Computed ionisation energy and electron affinity for films that contain aluminium

The following table gives calculated values for 12 films that contain aluminium. The ionisation energy and electron affinity were computed with r2SCAN, and all runs were performed with VASP. All calculations start from structures that had previously been relaxed with PBEsol.

| crystal | crystal structure | film | ionisation energy (eV) | electron affinity (eV) |
|---|---|---|---|---|
| AlInAsP(11-20) | R3m | 6.1 Å | 5.523 | 4.798 |
| AlSb(110) | zinc blende | 19.6 Å | 5.058 | 4.213 |
| AlIn4As5(100) | I-4m2 | 4.3 Å | 5.346 | 3.548 |
| Al5InN6(010) | C2/m | 8.9 Å | 4.600 | 4.009 |
| Al4GaAs5(100) | I-4 | 18.0 Å | 5.173 | 4.332 |
| Y2ScAlO6(11-20) | P-6m2 | 5.3 Å | 5.045 | 1.589 |
| YAl2InN4(010) | – | 12 Å, Y at the surface | 3.041 | 1.869 |
| Al2S3(0001) | R-3c | 10.9 Å | 7.345 | 5.582 |
| AlGa3As2P2(010) | Cm | 7.9 Å | 5.509 | 4.107 |
| AlAs(110) | zinc blende | 14.1 Å | 5.626 | 4.484 |
| Al2AsN(110) | – | 8 Å, N at the surface | 4.868 | 4.770 |
| Al3In2P5(11-20) | R3m | 6.0 Å | 5.734 | 4.909 |

Of the crystals in the table, Al2S3(0001) has the largest electron affinity, at 5.582 eV, and Y2ScAlO6(11-20) the smallest, at 1.589 eV. The table shows a tendency for electron affinity and ionisation energy to increase together, though not without exceptions. One departure from the trend concerns Al2AsN(110) and AlIn4As5(100). With an electron affinity of 4.770 eV, Al2AsN(110) lies above AlIn4As5(100) at 3.548 eV, but its ionisation energy, 4.868 eV, is lower than that of AlIn4As5(100), 5.346 eV.